The table below lists the band gap, surface energy, electron affinity and ionisation energy of 13 films that contain oxygen, all calculated with r2SCAN in GPAW.

| crystal | crystal structure | film | band gap (eV) | surface energy (J/m²) | electron affinity (eV) | ionisation energy (eV) |
|---|---|---|---|---|---|---|
| HfSnO4(001) | P2_1/c | 8.0 Å | 3.005 | 1.7 | 3.8 | 6.9 |
| In2O3(0001) | R-3c | 9.7 Å | 1.918 | 1.3 | 4.6 | 6.5 |
| TiGeO4(001) | P2_1/c | 9.8 Å | 2.409 | 1.3 | 4.7 | 7.1 |
| ZnO(110) | zinc blende | 11.3 Å | 1.470 | 1.1 | 4.6 | 6.1 |
| CdO(110) | zinc blende | 7.2 Å | 0.845 | 0.9 | 5.0 | 5.8 |
| Nb2O5(010) | Pmmn | 19.3 Å | 1.630 | 0.8 | 4.5 | 6.1 |
| Al2O3(100) | C2/m | 11.6 Å | 5.324 | 0.8 | 1.9 | 7.2 |
| Y2O3(010) | Pccn | 12.1 Å | 2.693 | 0.6 | 1.5 | 4.2 |
| BaO(001) | rock salt | 8.4 Å | 2.417 | 0.4 | 0.8 | 3.2 |
| Na2SeO4(010) | Fddd | 12.9 Å | 4.032 | 0.4 | 3.3 | 7.3 |
| ZnSn2O3(100) | C2/m | 8.9 Å | 2.201 | 0.4 | 2.9 | 5.1 |
| CaSO4(001) | Cmcm | 7.0 Å | 6.279 | 0.4 | 1.2 | 7.5 |
| BaO2(001) | I4/mmm | 10.3 Å | 2.770 | 0.3 | 1.8 | 4.6 |

Sorting the table by band gap reveals a broad trend: crystals with a larger band gap mostly have a smaller electron affinity. The rule does not hold for every pair. Al2O3(100) has a larger band gap than BaO(001) (5.324 eV against 2.417 eV), yet a larger electron affinity (1.9 eV against 0.8 eV).

The band gap of TiGeO4(001) is 2.409 eV, almost that of BaO(001), 2.417 eV. Their electron affinities, 4.7 eV and 0.8 eV, are clearly apart. Across the table, band gaps run from 0.845 eV for CdO(110) to 6.279 eV for CaSO4(001).